# Mean nearest-neighbour distances of crystals of space group C2 that contain lead

We calculated the mean nearest-neighbour distances of 13 crystals of space group C2 that contain lead with PBEsol, using the unnamed code. The results are shown in the table below. The mean atomic mass is not a result of the calculations. It follows directly from the chemical formula.

```
crystal      mean atomic mass (u)  mean nearest-neighbour distance (Å)
Cd2Pb2Sb3P                 129.43                                 2.66
Si3Ge5Pb2                   86.18                                 2.46
Si2Ge5Sn2Pb                 86.39                                 2.48
Si5Ge6Pb                    65.28                                 2.42
SiGe5Sn2Pb2                104.31                                 2.54
Ga9Pb                       83.47                                 2.69
Sn9Pb                      127.56                                 3.02
SrCu2Pb3O6                  77.69                                 2.14
Ge7SnPb6                   133.59                                 2.71
Ge9Pb                       86.09                                 2.66
SnPbSeS                    109.24                                 2.88
AgAuPb3                    185.29                                 2.91
Si9Pb                       46.00                                 2.51
```

Of all the crystals in the table, Sn9Pb has the largest mean nearest-neighbour distance, at 3.02 Å, and SrCu2Pb3O6 has the smallest mean nearest-neighbour distance, at 2.14 Å. There is a tendency in the table: where the mean nearest-neighbour distance is larger, the mean atomic mass is usually higher as well. It is a tendency, not a strict law, so some crystals may not follow it.

We can see an exception when we compare Ga9Pb with Si2Ge5Sn2Pb. Ga9Pb has the larger mean nearest-neighbour distance (2.69 Å against 2.48 Å), and yet its mean atomic mass of 83.47 u is lower than the 86.39 u of Si2Ge5Sn2Pb. Looking only at the mean nearest-neighbour distance, we could hardly tell SiGe5Sn2Pb2 (2.54 Å) from Si9Pb (2.51 Å). Their mean atomic mass, however, is clearly different, with 104.31 u for SiGe5Sn2Pb2 and 46.00 u for Si9Pb. Consider the series Si9Pb 2.51 Å, Ge9Pb 2.66 Å, Sn9Pb 3.02 Å. Only one element changes here, each time to the next one down the same group, and the mean nearest-neighbour distance goes up at each step.